The table below lists the effective hole mass and band gap of 16 crystals that contain carbon, calculated at the PBE level with CP2K. The crystal structures used in these calculations had previously been relaxed at the PBEsol level.

```
crystal,structure,hole mass (mₑ),band gap (eV)
Li2CO3,P2_1/m,6.44,5.0
MgCO3,R-3c,3.33,5.0
HfSiCO6,P1,2.85,4.8
CaCO3,R-3c,2.50,5.1
SnC2O6,C222,2.43,2.6
CdCO3,R-3c,1.66,2.9
TiSiC2,Ima2,1.64,1.2
Si2CN4,P2_1/m,1.02,2.0
Al5C3N,P6_3mc,0.91,0.9
HfSi4C5,R3m,0.78,1.1
Si7GeC8,R3m,0.67,1.7
Si6GeC7,R3m,0.65,1.8
Si7GeC8,P3m1,0.64,2.2
Si6SnC7,R3m,0.62,0.8
SiSnC2,P3m1,0.52,1.4
SiPbC2,P3m1,0.36,0.8
```

The effective hole mass ranges from 0.36 mₑ for SiPbC2 to 6.44 mₑ for Li2CO3. In general, a larger band gap goes along with a larger effective hole mass in this set. For Si7GeC8 (P3m1) and TiSiC2 the tendency does not hold. With 2.2 eV, the band gap of Si7GeC8 (P3m1) is larger than the 1.2 eV of TiSiC2, yet its effective hole mass, 0.64 mₑ, is smaller than 1.64 mₑ. A further exception concerns Si6GeC7 and Al5C3N: although Si6GeC7 has the larger band gap (1.8 eV against 0.9 eV), its effective hole mass of 0.65 mₑ is smaller than the 0.91 mₑ found for Al5C3N. A mean effective hole mass of 3.20 mₑ is found for the 6 crystals that contain oxygen, against 0.78 mₑ for the remaining crystals.